# Table of volume per atom, bulk modulus, Debye temperature and Young's modulus for crystals that contain tin

The following entries cover 15 crystals that contain tin. Their volume per atom, bulk modulus, Debye temperature and Young's modulus are calculated values, obtained with PBEsol in VASP 6.6.1.

```json
[
  {"crystal": "GeSn5N8 (F-43m)", "volume per atom (Å³)": 12.7, "bulk modulus (GPa)": 182, "elastic Debye temperature (K)": 545, "Young's modulus (GPa)": 269.32},
  {"crystal": "ZrHf2SnO8 (Pmmm)", "volume per atom (Å³)": 12.4, "bulk modulus (GPa)": 214, "elastic Debye temperature (K)": 512, "Young's modulus (GPa)": 256.37},
  {"crystal": "CaMgSn2O6 (R3)", "volume per atom (Å³)": 12.3, "bulk modulus (GPa)": 136, "elastic Debye temperature (K)": 502, "Young's modulus (GPa)": 169.00},
  {"crystal": "Si9Sn (I-4)", "volume per atom (Å³)": 21.2, "bulk modulus (GPa)": 86, "elastic Debye temperature (K)": 523, "Young's modulus (GPa)": 138.19},
  {"crystal": "Si11Sn (P3m1)", "volume per atom (Å³)": 21.0, "bulk modulus (GPa)": 86, "elastic Debye temperature (K)": 506, "Young's modulus (GPa)": 125.89},
  {"crystal": "Mg4SiSnO8 (P3m1)", "volume per atom (Å³)": 11.3, "bulk modulus (GPa)": 109, "elastic Debye temperature (K)": 477, "Young's modulus (GPa)": 107.28},
  {"crystal": "Si3Ge5Sn2 (I-4m2)", "volume per atom (Å³)": 23.9, "bulk modulus (GPa)": 68, "elastic Debye temperature (K)": 345, "Young's modulus (GPa)": 106.94},
  {"crystal": "Cu3Ag3Sn2 (P-6m2)", "volume per atom (Å³)": 16.1, "bulk modulus (GPa)": 111, "elastic Debye temperature (K)": 252, "Young's modulus (GPa)": 94.59},
  {"crystal": "SnPbSe2 (R-3m)", "volume per atom (Å³)": 27.4, "bulk modulus (GPa)": 55, "elastic Debye temperature (K)": 228, "Young's modulus (GPa)": 79.45},
  {"crystal": "Sn4TeSe3 (Cmmm)", "volume per atom (Å³)": 27.5, "bulk modulus (GPa)": 53, "elastic Debye temperature (K)": 237, "Young's modulus (GPa)": 74.65},
  {"crystal": "AgAuSn (I4/mmm)", "volume per atom (Å³)": 19.7, "bulk modulus (GPa)": 100, "elastic Debye temperature (K)": 180, "Young's modulus (GPa)": 69.20},
  {"crystal": "Cd3SnTe4 (P4/mmm)", "volume per atom (Å³)": 27.9, "bulk modulus (GPa)": 54, "elastic Debye temperature (K)": 201, "Young's modulus (GPa)": 63.09},
  {"crystal": "GeSn (rock salt)", "volume per atom (Å³)": 23.2, "bulk modulus (GPa)": 66, "elastic Debye temperature (K)": 203, "Young's modulus (GPa)": 55.52},
  {"crystal": "Rb4SnS4 (P-43m)", "volume per atom (Å³)": 33.0, "bulk modulus (GPa)": 17, "elastic Debye temperature (K)": 162, "Young's modulus (GPa)": 20.75},
  {"crystal": "CsRbSnCl6 (F-43m)", "volume per atom (Å³)": 29.7, "bulk modulus (GPa)": 12, "elastic Debye temperature (K)": 149, "Young's modulus (GPa)": 16.75}
]
```

- No crystal in the table exceeds the volume per atom of Rb4SnS4, which is 33.0 Å³, and none falls below that of Mg4SiSnO8, which is 11.3 Å³.
- As a rule, though not without exceptions, the crystals whose volume per atom is larger have the lower bulk modulus.
- The tendency does not hold for GeSn5N8 and Mg4SiSnO8. With a volume per atom of 12.7 Å³, GeSn5N8 exceeds Mg4SiSnO8 (11.3 Å³), while its bulk modulus of 182 GPa is higher than the 109 GPa of Mg4SiSnO8.
- Crystals that contain oxygen, 3 in number, show a mean volume per atom of 12.0 Å³, compared with 23.6 Å³ for the rest.

It should be borne in mind that calculations of this sort cannot establish whether all of these crystals can be made. Some exist only on paper.